# Results for crystals that contain tellurium: band gaps

For 9 crystals that contain tellurium, the table gives the band gaps as calculated with PBEsol. The calculations were run in GPAW 26.7.0. The calculations start from structures that were relaxed earlier with r2SCAN+rVV10. No calculation is involved in the mean atomic mass, which is obtained from the formula.

| crystal | band gap (eV) | mean atomic mass (u) |
|---|---|---|
| ReMo3Te8 (Pmm2) | 0.000 | 125 |
| SiTe2 (CdI2 type) | 0.000 | 94 |
| GeTe2 (CdI2 type) | 0.000 | 109 |
| VMo3Te4Se4 (Cm) | 0.000 | 97 |
| Ge3PbTe4 (Pm) | 0.148 | 117 |
| Pb2TeSe (Pmn2_1) | 0.401 | 155 |
| Ge2Bi2Te5 (P-3m1) | 0.616 | 133 |
| MoTe2 (P6_3/mmc) | 0.744 | 117 |
| WTe2 (P6_3/mmc) | 0.857 | 146 |

Across most of the table, the crystals with a larger band gap are also the ones with a higher mean atomic mass. One exception is MoTe2 compared with Pb2TeSe: its band gap is larger, 0.744 eV against 0.401 eV, but its mean atomic mass of 117 u is lower than the 155 u of Pb2TeSe.